For 14 crystals that contain silicon we compute the density of states near the Fermi level and formation energy with PBEsol, using VASP 6.6.1, and collect the results in the table below. The formula of each crystal fixes its mean atomic mass, so this column is not a computed result.

```
crystal,structure,DOS within 0.2 eV of the Fermi level (states/eV per atom),mean atomic mass (u),formation energy (eV/atom)
BaCaCd2Si2,Pmm2,0.4,76,-0.30
RbLaSi4,Pmmm,0.3,56,-0.24
SrHfRu4Si4,C2/m,0.5,78,-0.67
TiNbSi2,Heusler,1.0,49,-0.31
CoIrSi4,R-3m,0.3,61,-0.55
TiPdSi4,Amm2,0.6,44,-0.28
ZrTa2MoSi2,Fmm2,0.6,101,-0.57
TiTa2WSi4,Pmm2,0.4,88,-0.35
Fe3Si,Cu3Au type,0.9,49,-0.31
HfTiTaSi6,P2,0.3,64,-0.61
ZrNbCo4Si4,C2/m,0.5,53,-0.76
Ir4SiGe,R-3m,0.9,145,-0.22
HfV2WSi4,Pm,0.8,72,-0.42
SiSnSe,P4/nmm,0.3,75,-0.01
```

The data reveal no systematic link between the formation energy and the density of states near the Fermi level. SiSnSe shows the highest formation energy in the table (-0.01 eV/atom), while ZrNbCo4Si4 shows the lowest (-0.76 eV/atom). Whether every crystal considered here can be made lies beyond what such calculations show. A few exist only on paper.